For 16 crystals that contain tungsten I calculated the mean nearest-neighbour distance and density with SevenNet-l3i5+D3(BJ), using SevenNet. The results are in the table.

\begin{tabular}{lrrr}
\hline
crystal & structure & mean nearest-neighbour distance (Å) & density (g/cm³) \\
\hline
WTeS & P-6m2 & 2.58 & 9.31 \\
W3MoTe2Se6 & Pm & 2.57 & 8.98 \\
WMo3Te2Se4S2 & Pm & 2.51 & 7.50 \\
W4Se7S & Cm & 2.50 & 9.43 \\
W2Se3S & P-6m2 & 2.50 & 9.14 \\
W2Se3S & P-3m1 & 2.50 & 9.14 \\
W2Se3S & P2/m & 2.48 & 9.15 \\
WSeS & P-6m2 & 2.48 & 8.83 \\
WMoSe2S2 & P-6m2 & 2.47 & 7.50 \\
W2TeS3 & P3m1 & 2.47 & 8.59 \\
WSeS & P3m1 & 2.45 & 8.77 \\
WSeS & Cm & 2.45 & 8.78 \\
WSeS & Pm & 2.45 & 8.78 \\
WMoS4 & Pmmn & 2.40 & 6.48 \\
In6WO12 & R-3 & 2.04 & 7.36 \\
ZnWO4 & P2/c & 1.91 & 7.65 \\
\hline
\end{tabular}

Of all entries, WTeS comes out with the largest mean nearest-neighbour distance (2.58 Å). The smallest mean nearest-neighbour distance is that of ZnWO4, at 1.91 Å. As a rule in this table, a higher density goes together with a larger mean nearest-neighbour distance. One pair that does not fit is WSeS (Cm) (density 8.78 g/cm³, mean nearest-neighbour distance 2.45 Å) and WMo3Te2Se4S2 (density 7.50 g/cm³, mean nearest-neighbour distance 2.51 Å). The density of WSeS (Cm) is higher, and still its mean nearest-neighbour distance is smaller.